## Calculated ionisation energy and minimum direct gap of films that contain aluminium

For this exercise we take 7 films that contain aluminium and tabulate their ionisation energy and minimum direct gap. Every value was calculated with PBE+D3, using GPAW 26.7.0. Before these calculations were made, each structure was relaxed using PBEsol.

```
crystal          crystal structure    film  ionisation energy (eV)  minimum direct gap (eV)
AlGa2P3(100)                 I-4m2   5.8 Å                     5.5                    0.678
KAlTe2(101)                 I4/mcm   8.0 Å                     4.7                    2.120
AlGa2As2P(100)               I-4m2   4.0 Å                     5.4                    1.694
AlGaPN(010)                     Cm   7.0 Å                     4.9                    1.037
AlGaInP3(11-20)               P3m1   5.9 Å                     5.5                    0.695
AlInSbAs(11-20)                R3m   8.7 Å                     4.8                    1.086
Al3Cu2AgO6(100)               C2/m  12.9 Å                     5.5                    0.467
```

Of all the crystals listed, KAlTe2(101) has the largest minimum direct gap (2.120 eV) and Al3Cu2AgO6(100) the smallest (0.467 eV). As a general tendency, where the minimum direct gap is larger, the ionisation energy is lower. Compare AlGa2As2P(100) with AlGaPN(010): AlGa2As2P(100) has the larger minimum direct gap, 1.694 eV as against 1.037 eV, and yet its ionisation energy (5.4 eV) is higher than that of AlGaPN(010) (4.9 eV).